The following table presents calculated values of the maximum zone-centre phonon frequency without LO shift and band gap for 15 crystals of two elements. The calculations were performed in the unnamed plane-wave code with r2SCAN+D3(BJ).

| crystal | structure | max. phonon at Γ, no LO shift (cm⁻¹) | band gap (eV) |
|---|---|---|---|
| H5C7 | P2_1 | 3213 | 3.0 |
| CO | Pnma | 2194 | 6.1 |
| C5Cl4 | P2_1/c | 1542 | 2.3 |
| Te2C | Pa-3 | 1116 | 1.4 |
| TiO2 | P6_222 | 996 | 3.9 |
| SeO2 | Aea2 | 928 | 1.7 |
| GeO2 | rutile | 864 | 2.6 |
| Sn3N4 | P6_3/m | 786 | 0.6 |
| SnO2 | rutile | 772 | 1.8 |
| SiS2 | P2_1/c | 606 | 3.4 |
| La2O3 | Ia-3 | 518 | 3.9 |
| MgS | P6_3mc | 426 | 4.2 |
| ZnSe | P4/nmm | 246 | 2.1 |
| InAs | zinc blende | 214 | 0.2 |
| MgSe | rock salt | 195 | 2.5 |

Of the crystals in the table, H5C7 has the highest maximum zone-centre phonon frequency without LO shift (3213 cm⁻¹) and MgSe the lowest (195 cm⁻¹). For the crystals considered here, the band gap and the maximum zone-centre phonon frequency without LO shift vary largely independently of each other. Averaged over the 4 crystals that contain carbon, the maximum zone-centre phonon frequency without LO shift is 2016 cm⁻¹. For the others, the mean is 596 cm⁻¹.